# Films with (111) faces: surface energy and mean nearest-neighbour distance

We calculated the surface energy and mean nearest-neighbour distance of 9 films with (111) faces with PET-MAD-S 1.6, using UPET, and collect the values below.

| crystal | crystal structure | film | surface energy (J/m²) | mean nearest-neighbour distance (Å) |
|---|---|---|---|---|
| Cs2SnI6(111) | Fm-3m | 13.3 Å | 0.07 | 3.141 |
| LaBi3(111) | Cu3Au type | 11.6 Å | 0.36 | 3.328 |
| Cd3Pd(111) | Cu3Au type | 4.8 Å | 0.73 | 2.838 |
| Au(111) | fcc | 11.8 Å | 0.83 | 2.926 |
| Al3Ag(111) | Cu3Au type | 9.4 Å | 0.85 | 2.822 |
| Al(111) | fcc | 4.7 Å | 0.89 | 2.824 |
| Cu(111) | fcc | 10.3 Å | 1.59 | 2.508 |
| Zr3Al(111) | Cu3Au type | 10.0 Å | 1.76 | 2.983 |
| TaCo3(111) | Cu3Au type | 6.3 Å | 3.12 | 2.494 |

As the surface energy grows, the mean nearest-neighbour distance tends to fall, though not in every case. An exception appears between Zr3Al(111) (surface energy 1.76 J/m², mean nearest-neighbour distance 2.983 Å) and Al3Ag(111) (surface energy 0.85 J/m², mean nearest-neighbour distance 2.822 Å). The surface energy is higher for Zr3Al(111), but its mean nearest-neighbour distance is larger. No crystal in the table exceeds the mean nearest-neighbour distance of LaBi3(111), and none falls below that of TaCo3(111).